## Computed Fermi velocity and density of states near the Fermi level: elemental crystals

We calculated the Fermi velocity and density of states near the Fermi level for 9 elemental crystals and collected the results in the table below. The method was PBE+rVV10L, and the program was VASP 6.6.1.

| crystal | mean Fermi velocity (×10⁵ m/s) | DOS within 0.2 eV of the Fermi level (states/eV per atom) |
|---|---|---|
| Pt (hcp) | 3.6 | 1.95 |
| Nb (bcc) | 5.5 | 1.55 |
| Pd (bcc) | 4.7 | 1.31 |
| Ti (hcp) | 2.7 | 1.09 |
| Os (hcp) | 7.8 | 0.61 |
| Bi (Pm-3m) | 16.6 | 0.57 |
| Pb (hcp) | 11.6 | 0.54 |
| Ag (P6_3/mmc) | 13.6 | 0.28 |
| Ga (Cmce) | 7.6 | 0.22 |

Looking down the Fermi velocity column, we found the largest value for Bi (16.6 ×10⁵ m/s) and the smallest for Ti (2.7 ×10⁵ m/s). As a rule, a higher Fermi velocity went along with a lower density of states near the Fermi level in this table. The rule was a tendency, and it had exceptions. The trend did not hold for every pair. Bi had the higher Fermi velocity (16.6 ×10⁵ m/s against 7.6 ×10⁵ m/s), yet its density of states near the Fermi level (0.57 states/eV per atom) was higher than that of Ga (0.22 states/eV per atom).